### Transverse speed of sound, minimum optical phonon frequency, longitudinal speed of sound and Poisson's ratio of crystals that contain lithium

Listed are 9 crystals that contain lithium together with their transverse speed of sound, minimum optical phonon frequency, longitudinal speed of sound and Poisson's ratio. The values were calculated in SIESTA with vdW-DF-cx.

| crystal | transverse speed of sound (km/s) | min. optical phonon at Γ (cm⁻¹) | longitudinal speed of sound (km/s) | Poisson's ratio |
|---|---|---|---|---|
| NaLi2P (Heusler) | 3.98 | 197 | 6.5 | 0.1974 |
| LiHfAlPd (F-43m) | 2.91 | 166 | 5.1 | 0.2589 |
| Li2InNi (F-43m) | 2.37 | 155 | 4.4 | 0.2971 |
| NaLi2As (Heusler) | 2.88 | 144 | 4.7 | 0.2071 |
| LiMgPdSn (F-43m) | 2.49 | 125 | 4.5 | 0.2811 |
| LiMgPtSn (F-43m) | 2.25 | 119 | 4.2 | 0.2931 |
| LiCdBi (half-Heusler) | 1.36 | 112 | 2.8 | 0.3433 |
| LiNbCl6 (R-3) | 2.25 | 92 | 3.8 | 0.2216 |
| Li2SnPb (P4/mmm) | 1.48 | 23 | 2.9 | 0.3148 |

The minimum optical phonon frequency and the longitudinal speed of sound tend to increase together: where the minimum optical phonon frequency is higher, the longitudinal speed of sound is mostly higher too. An exception is Li2InNi compared with NaLi2As: its minimum optical phonon frequency is higher, 155 cm⁻¹ against 144 cm⁻¹, yet its longitudinal speed of sound, 4.4 km/s, is lower than the 4.7 km/s of NaLi2As. For the subset of 3 crystals that contain tin, the average minimum optical phonon frequency amounts to 89 cm⁻¹, whereas the other crystals give an average of 144 cm⁻¹.